## Density and volume per atom for a set of crystals of three elements

The table below lists the density and volume per atom of 10 crystals of three elements. All values were calculated with PBE in VASP.

\begin{tabular}{lrrr}
\hline
crystal & structure & density (g/cm³) & volume per atom (Å³) \\
\hline
Rb3LuBe2 & P6/mmm & 3.26 & 38.19 \\
Na2Hf2Cd & I4/mmm & 4.56 & 37.52 \\
Ca4BeBi & F-43m & 3.04 & 34.49 \\
Ga4ICl3 & Im-3m & 3.89 & 27.31 \\
NbIn4P3 & P6/mmm & 4.95 & 27.04 \\
K3OF & Pm-3m & 1.87 & 26.99 \\
Ga4BiP3 & P-4m2 & 5.10 & 23.62 \\
Hf2SnS3 & P6/mmm & 6.78 & 23.35 \\
ZnSn2N2 & P-3m1 & 6.69 & 16.43 \\
RuBrF3 & cubic perovskite & 5.42 & 14.57 \\
\hline
\end{tabular}

The table shows a tendency for the volume per atom to decrease as the density increases. The tendency does not hold for Na2Hf2Cd and K3OF. Of the two, Na2Hf2Cd has the higher density, at 4.56 g/cm³ compared with 1.87 g/cm³. Its volume per atom, however, is larger: 37.52 Å³ compared with 26.99 Å³. A larger volume per atom does not make Na2Hf2Cd less dense than K3OF. The atoms of Na2Hf2Cd are heavier on average, 103.1 u compared with 30.5 u. Because density is mean atomic mass over volume per atom, the heavier atoms lead to the higher density. The volume per atom ranges from 14.57 Å³ for RuBrF3 to 38.19 Å³ for Rb3LuBe2.